## Computed transverse speed of sound, band gap and Young's modulus of crystals that contain scandium

Below you will find transverse speed of sound, band gap and Young's modulus of 10 crystals that contain scandium. The numbers come from PBEsol calculations run in the unnamed code.

```
crystal,structure,transverse speed of sound (km/s),band gap (eV),Young's modulus (GPa)
ScIn3,Cu3Au type,1.92,0.0,71.24
YScCu2,P4/mmm,2.58,0.0,102.69
ScSe,rock salt,2.88,0.0,112.84
Sc3CoCu2,P-3m1,2.81,0.0,116.86
ScSe,NiAs type,3.24,0.0,136.24
ScTaO4,P2/c,3.27,4.1,196.47
Lu2ScAlO6,P-6m2,3.35,2.9,208.07
YSc2GaN4,I4/mmm,4.75,0.4,303.36
YScN2,Pmmn,5.13,0.0,333.99
Sc2Al2InN5,C2/m,5.16,1.7,343.90
```

For Young's modulus, the range runs from 71.24 GPa for ScIn3 up to 343.90 GPa for Sc2Al2InN5. Sorting by Young's modulus mostly sorts by transverse speed of sound as well: crystals with a higher Young's modulus generally show a higher transverse speed of sound. Sc3CoCu2 and ScSe (rock salt) are a case where it does not hold. Sc3CoCu2 has 116.86 GPa for Young's modulus and ScSe (rock salt) has 112.84 GPa, yet the transverse speed of sound of Sc3CoCu2 is lower, at 2.81 km/s against 2.88 km/s. The 3 crystals that contain nitrogen have a mean Young's modulus of 327.08 GPa, against 134.92 GPa for the rest.

Calculations like these do not tell us whether every one of these crystals can actually be made, and some exist only on paper.